**Calculated maximum gap near the Fermi level and defect formation energy of point defects in crystals that contain yttrium**

Calculations with PBEsol, carried out in GPAW, give the maximum gap near the Fermi level and defect formation energy of the 10 point defects in crystals that contain yttrium listed below.

| crystal | crystal structure | defect | max. gap near the Fermi level (eV) | defect formation energy (eV) |
|---|---|---|---|---|
| YNbO4 | P2/c | Nb vacancy, cell of 23 atoms | 2.24 | 17.369 |
| YSc2In2N5 | R-3m | In-on-Sc antisite, cell of 30 atoms | 1.65 | 4.478 |
| Y2ScInN4 | R3m | In-on-Y antisite (site 1 of 2), cell of 32 atoms | 1.10 | 4.138 |
| Y2Sc3InN6 | C2/m | In-on-Y antisite, cell of 24 atoms | 0.92 | 4.064 |
| YSc3In2N6 | Amm2 | N vacancy (next to 1 In and 5 Sc), cell of 23 atoms | 0.72 | 3.208 |
| Y2TeO6 | R-3 | Te interstitial, cell of 37 atoms | 1.39 | 1.907 |
| Y3Au3Sb4 | I-43d | Au-on-Sb antisite, cell of 40 atoms | 0.24 | 1.305 |
| Y2Se2S | P-6m2 | Se-on-S antisite, −1% biaxial strain in the (0001) plane, cell of 35 atoms | 0.71 | 0.923 |
| YSc2InN4 | Pmm2 | Sc-on-Y antisite, +2% biaxial strain in the (001) plane, cell of 32 atoms | 0.68 | -0.212 |
| Y2ZnS4 | spinel | Y-on-Zn antisite, cell of 28 atoms | 1.07 | -2.446 |

- In most cases, a crystal with a higher defect formation energy also has a larger maximum gap near the Fermi level.
- The Au-on-Sb antisite in Y3Au3Sb4 and the Y-on-Zn antisite in Y2ZnS4 run against this tendency: the defect formation energy of the Au-on-Sb antisite in Y3Au3Sb4 is higher (1.305 eV against -2.446 eV), yet its maximum gap near the Fermi level is smaller (0.24 eV against 1.07 eV).
- Likewise, the In-on-Y antisite in Y2Sc3InN6 has a higher defect formation energy than the Te interstitial in Y2TeO6 (4.064 eV versus 1.907 eV), while its maximum gap near the Fermi level is smaller, with 0.92 eV for the In-on-Y antisite in Y2Sc3InN6 against 1.39 eV for the Te interstitial in Y2TeO6.
- Among these crystals, the largest maximum gap near the Fermi level belongs to the Nb vacancy in YNbO4 (2.24 eV) and the smallest maximum gap near the Fermi level to the Au-on-Sb antisite in Y3Au3Sb4 (0.24 eV).